Crystals that contain silicon compared by densities of states near the Fermi level

The table below lists the densities of states near the Fermi level of 13 crystals that contain silicon, as calculated with PBE in Quantum ESPRESSO. The mean atomic mass is included for reference. It is derived from the composition, not calculated.

\begin{tabular}{lrr}
\hline
crystal & DOS within 0.2 eV of the Fermi level (states/eV per atom) & mean atomic mass (u) \\
\hline
Pt2SiGe (P2\_1) & 0.228 & 123 \\
Pd5SiSn (R3m) & 0.502 & 97 \\
La2Pd3IrSi4 (P4mm) & 0.554 & 90 \\
WSi2 (fluorite) & 0.811 & 80 \\
Ba3Al2Si2 (Immm) & 0.482 & 75 \\
Zr3HfSi4 (Pmm2) & 0.416 & 71 \\
Zr2TiTaSi4 (Pmm2) & 0.538 & 65 \\
NiRuSiGe (P2\_1/m) & 0.347 & 65 \\
Si3Sn2 (R3m) & 0.134 & 64 \\
Li2CdSiGe2 (R3m) & 0.238 & 50 \\
CoNi3Si2 (P-3m1) & 0.562 & 49 \\
CoCuSi2 (Pmn2\_1) & 0.383 & 45 \\
ZrCo2Si6 (I4/mmm) & 0.454 & 42 \\
\hline
\end{tabular}

No consistent relation between the mean atomic mass and the density of states near the Fermi level can be seen in these data. The mean atomic mass hardly distinguishes Zr2TiTaSi4 (65 u) from Si3Sn2 (64 u), whereas the density of states near the Fermi level does, being 0.538 states/eV per atom for the former and 0.134 states/eV per atom for the latter. Separating the 3 crystals that contain germanium from the others gives mean density of states near the Fermi level values of 0.271 states/eV per atom and 0.484 states/eV per atom respectively. The density of states near the Fermi level ranges from 0.134 states/eV per atom for Si3Sn2 to 0.811 states/eV per atom for WSi2.